The volume per atom, elastic constant C13, elastic constant C44 and elastic constant C33 of crystals of space group P4/mmm

The table below lists the volume per atom, elastic constant C13, elastic constant C44 and elastic constant C33 of 10 crystals of space group P4/mmm, all calculated with PBE in VASP 6.6.1.

| crystal | volume per atom (Å³) | C13 (GPa) | C44 (GPa) | C33 (GPa) |
|---|---|---|---|---|
| CsCdIBr2 | 38.384 | 12.91 | 8.1 | 38.2 |
| GaBi | 26.721 | 40.47 | 10.0 | 39.5 |
| MgSnS2 | 21.781 | 22.90 | 25.4 | 131.1 |
| Sr2ScNbO6 | 13.626 | 72.30 | 64.3 | 273.9 |
| LuInN2 | 13.298 | 100.50 | 118.3 | 296.5 |
| YSc2InN4 | 12.806 | 112.54 | 120.8 | 315.9 |
| Mg2ZrTiO6 | 12.572 | 87.51 | 53.3 | 318.6 |
| YAlN2 | 12.246 | 98.65 | 144.0 | 332.0 |
| CaZrAl2O6 | 9.994 | 109.78 | 135.5 | 357.4 |
| TaNbSi2 | 17.049 | 48.35 | 30.6 | 371.0 |

Of the crystals listed, CsCdIBr2 has the largest volume per atom (38.384 Å³) and CaZrAl2O6 the smallest (9.994 Å³). The elastic constant C44 and the volume per atom tend to move in opposite directions: a higher elastic constant C44 mostly goes with a smaller volume per atom. Compare LuInN2 with Mg2ZrTiO6. The elastic constant C44 is 118.3 GPa for LuInN2 and 53.3 GPa for Mg2ZrTiO6, so LuInN2 has the higher elastic constant C44, but its volume per atom is larger: 13.298 Å³ against 12.572 Å³. The mean volume per atom is 12.064 Å³ among the 3 crystals that contain oxygen and 20.326 Å³ among those that do not.